**Computed maximum gap near the Fermi level and maximum atomic spin moment of aluminium-doped crystals**

This table records the calculated maximum gap near the Fermi level and maximum atomic spin moment for 9 aluminium-doped crystals. All calculations were done with PBE in GPAW 26.7.0.

| crystal | crystal structure | defect | max. gap near the Fermi level (eV) | max. spin moment of an atom (μB) |
|---|---|---|---|---|
| Rb2PbO3 | Cmc2_1 | Al-doped, cell of 36 atoms | 0.695 | 0.38 |
| BeBr2 | P3_121 | Al-doped, cell of 27 atoms | 2.275 | 0.25 |
| SiO2 | P1 | Al-doped, cell of 48 atoms | 6.074 | 0.21 |
| ZrHfGe2O8 | I-4 | Al-doped, cell of 24 atoms | 3.874 | 0.08 |
| Mg2SiSnN4 | C2 | Al-doped, cell of 32 atoms | 2.219 | 0.07 |
| SnSe2O6 | Pa-3 | Al-doped, cell of 36 atoms | 2.931 | 0.05 |
| Ge2SnN4 | Cc | Al-doped, cell of 28 atoms | 0.754 | 0.05 |
| Si | I-43m | Al-doped, cell of 46 atoms | 1.142 | 0.05 |
| Si3Ge3N8 | C2 | Al-doped, cell of 28 atoms | 2.514 | 0.04 |

Al-doped SiO2 gave the largest maximum gap near the Fermi level of all the crystals listed (6.074 eV), and Al-doped Rb2PbO3 gave the smallest maximum gap near the Fermi level (0.695 eV). No clear connection between the maximum gap near the Fermi level and the maximum atomic spin moment was found in this set. Averaged over the 4 crystals that contain oxygen, the maximum gap near the Fermi level was 3.393 eV. For the other crystals, the mean was 1.781 eV.